For 13 crystals of two elements we have calculated the density and volume per atom with PBE, using VASP 6.6.1, and the results are collected in the following table. Unlike the other columns, the mean atomic mass is not calculated but follows from the formula alone.

```
crystal           density (g/cm³)  volume per atom (Å³)  mean atomic mass (u)
WSb2 (CdI2 type)             10.2                  23.2                142.45
ScHf2 (P6/mmm)                9.9                  22.4                133.98
NbTe (WC type)                8.4                  21.8                110.25
BeSe2 (I4/mmm)                4.9                  18.7                 55.65
Mg3H (P6_3/mcm)               1.8                  17.2                 18.48
LiS3 (Im-3m)                  2.7                  16.0                 25.78
CuMo7 (P-6m2)                 9.8                  15.6                 91.90
Cu2W (P4/mmm)                11.9                  14.5                103.64
CuO (wurtzite)                5.7                  11.6                 39.77
B3O2 (Cm)                     2.2                   9.7                 12.89
B3N (P3m1)                    2.0                   9.5                 11.61
Al2C3 (P-3m1)                 3.5                   8.6                 18.00
EuH4 (I4/mmm)                 6.4                   8.1                 31.20
```

The volume per atom spans a range from 8.1 Å³ for EuH4 up to 23.2 Å³ for WSb2. On the whole, the volume per atom is larger where the mean atomic mass is higher. This is a tendency, not a strict law. The tendency does not hold for Cu2W and Mg3H. Here the crystal with the higher mean atomic mass, Cu2W (103.64 u against 18.48 u), has the smaller volume per atom: 14.5 Å³ against 17.2 Å³.